**Computed minimum direct gap and electron affinity of selected sheets that contain zirconium**

The minimum direct gap and electron affinity given here for 9 sheets that contain zirconium are calculated values (HSE06, VASP). The calculations used crystal structures that had been relaxed with PBE.

| crystal | minimum direct gap (eV) | electron affinity (eV) |
|---|---|---|
| Zr2Se3S | 1.3 | 5.016 |
| ZrSnSe4 | 0.8 | 6.244 |
| Zr2PtSnSe8 | 0.9 | 5.190 |
| Zr4Se7S | 1.3 | 4.972 |
| ZrS2 | 2.6 | 5.016 |
| ZrHf2Se3S3 | 1.6 | 4.856 |
| Zr3SnS8 | 0.9 | 6.299 |
| Zr2SeS3 | 1.6 | 5.013 |
| ZrBrN | 2.9 | 4.272 |

Crystals with a larger minimum direct gap tend to have a smaller electron affinity, although not without exception. An exception is ZrS2: its minimum direct gap is larger than that of Zr4Se7S (2.6 eV against 1.3 eV), yet its electron affinity is larger (5.016 eV against 4.972 eV). Zr3SnS8 has the largest electron affinity of all entries, 6.299 eV, while ZrBrN has the smallest electron affinity, 4.272 eV.